## Band gap and mean nearest-neighbour distance of crystals of space group P4/mmm that contain oxygen

The table lists band gap and mean nearest-neighbour distance for 19 crystals of space group P4/mmm that contain oxygen, calculated with r2SCAN in VASP.

```
crystal	band gap (eV)	mean nearest-neighbour distance (Å)
TiAl2PbO6	0.64	1.9670
SrHfAl2O6	2.56	1.9714
CsLaSi2O6	2.13	2.0285
CsLaTi2O6	2.02	2.1413
CdPdO2	0.00	2.1448
Ca2TaSnO6	0.00	2.1737
BaCaNb2O6	0.00	2.1756
Sr2TaSnO6	0.00	2.1827
CaHf2SnO6	3.26	2.2029
Sr3HfSn2O9	2.74	2.2032
Ba2TaSnO6	0.00	2.2035
CaHf2PbO6	3.53	2.2053
Ba4CaSn5O15	1.62	2.2183
Ba3Nb2SnO9	0.00	2.2196
CeHfO4	2.13	2.2354
BaSrZrHfO6	3.89	2.2384
Mg2ZnSnO4	0.00	2.2613
ZnCdO2	0.00	2.2653
Ba2SrPbO	0.00	2.9155
```

The largest value of mean nearest-neighbour distance is found for Ba2SrPbO, the smallest for TiAl2PbO6. The two values are 2.9155 Å and 1.9670 Å. From these data, no systematic connection between band gap and mean nearest-neighbour distance can be stated. Going down the group in the series Ca2TaSnO6 2.1737 Å, Sr2TaSnO6 2.1827 Å, Ba2TaSnO6 2.2035 Å, the mean nearest-neighbour distance increases monotonically.